**Data brief: transverse speed of sound, longitudinal speed of sound and Young's modulus of crystals of space group P4/mmm**

This brief covers 20 crystals of space group P4/mmm. For each, it gives transverse speed of sound, longitudinal speed of sound and Young's modulus. The values come from MACE-MPA-0 calculations run in MACE.

```
crystal       transverse speed of sound (km/s)  longitudinal speed of sound (km/s)  Young's modulus (GPa)
TiTaCN                                    4.16                                 7.3                    447
TaCo2Ru                                   2.96                                 5.6                    290
Al6RhIr5                                  2.96                                 5.7                    287
Fe2NiCuPt4                                2.34                                 4.6                    221
Fe5Co3Pt2                                 2.74                                 5.3                    220
TaCo2Ag                                   2.57                                 5.1                    216
KLaSn2O6                                  3.65                                 6.5                    208
Fe5CoNiPt                                 2.45                                 5.0                    160
Ba2NbAsO6                                 3.21                                 5.7                    159
CuMo                                      2.44                                 5.7                    158
Ba2LaNbCu2O8                              3.04                                 5.5                    152
InAgPt2                                   1.83                                 3.8                    134
LaGa5Co                                   2.74                                 4.6                    125
Ti5Cu3                                    2.79                                 5.8                    123
SrPbO2                                    2.31                                 4.3                    104
Sr2GaAgO4                                 2.47                                 4.9                     89
Ba3CaN2O                                  2.17                                 4.1                     58
MgSnTe2                                   1.93                                 3.4                     52
MgCd                                      1.47                                 3.1                     31
Cs2IBr                                    1.13                                 2.1                     14
```

The longitudinal speed of sound and the Young's modulus tend to rise together. Crystals with a higher longitudinal speed of sound mostly have a higher Young's modulus. Ti5Cu3 goes against this trend. Its longitudinal speed of sound is higher than that of Fe2NiCuPt4, 5.8 km/s against 4.6 km/s. Yet its Young's modulus is lower, 123 GPa against 221 GPa. Split the table by whether the crystals contain tantalum. The 3 that do average 318 GPa in Young's modulus. The rest average 135 GPa. No crystal here exceeds TiTaCN in Young's modulus, at 447 GPa. None falls below Cs2IBr, at 14 GPa.